Table of maximum atomic spin moment and volume per atom for crystals that contain boron

This table gives calculated values of the maximum atomic spin moment and volume per atom for 9 crystals that contain boron, obtained with LDA in VASP 6.6.1.

| crystal | max. spin moment of an atom (μB) | volume per atom (Å³) |
|---|---|---|
| LaCo3B (Pm-3m) | 0.3 | 12.27 |
| LuFeNiB2C (I-4m2) | 0.4 | 10.04 |
| FeNiB2 (Amm2) | 0.4 | 7.56 |
| Fe2CoNiB2 (Fmm2) | 1.0 | 8.23 |
| MnFe2NiB4 (Pm) | 1.2 | 7.62 |
| Mn2Fe5CoB4 (Pm) | 1.3 | 8.25 |
| Lu2Fe3NiB4C2 (C222) | 1.4 | 10.12 |
| NdB4C2 (P4/mmm) | 3.1 | 8.86 |
| LaGdB8C4 (I4/mmm) | 6.5 | 8.97 |

The table shows no clear relation between volume per atom and maximum atomic spin moment. The maximum atomic spin moment ranges from 0.3 μB for LaCo3B to 6.5 μB for LaGdB8C4.